We calculated energy above the bulk, layer spacing and mean nearest-neighbour distance for 8 sheets that contain tellurium. The method was rev-vdW-DF2. The program was VASP. The results are listed below.

\begin{tabular}{lrrrr}
\hline
crystal & form & energy above the bulk (J/m²) & layer spacing (Å) & mean nearest-neighbour distance (Å) \\
\hline
InSnBiTe4 & 2 layers & 0.4 & 13.75 & 3.06 \\
HfTe2 & 2 layers & 0.3 & 6.93 & 2.88 \\
Sc2Te2Se & 2 layers & 0.4 & 9.85 & 2.83 \\
TiTe2 & 4 layers & 0.4 & 6.71 & 2.79 \\
MnNiTe2 & 4 layers & 0.5 & 6.88 & 2.56 \\
WTeS & 4 layers & 0.6 & 6.61 & 2.53 \\
MoTeS & 4 layers & 0.6 & 6.60 & 2.53 \\
Cu2TeS & 4 layers & 0.6 & 5.62 & 2.38 \\
\hline
\end{tabular}

The layer spacing ranges from 5.62 Å for Cu2TeS to 13.75 Å for InSnBiTe4. The layer spacings mostly follow the mean nearest-neighbour distances. A crystal with a larger mean nearest-neighbour distance usually has a larger layer spacing. Compare HfTe2 with Sc2Te2Se. The mean nearest-neighbour distance of HfTe2, 2.88 Å, is larger than the 2.83 Å of Sc2Te2Se. The layer spacing of HfTe2, 6.93 Å, is smaller than the 9.85 Å of Sc2Te2Se. This goes against the tendency. The 3 crystals that contain sulfur have a mean layer spacing of 6.28 Å. The others have a mean of 8.82 Å.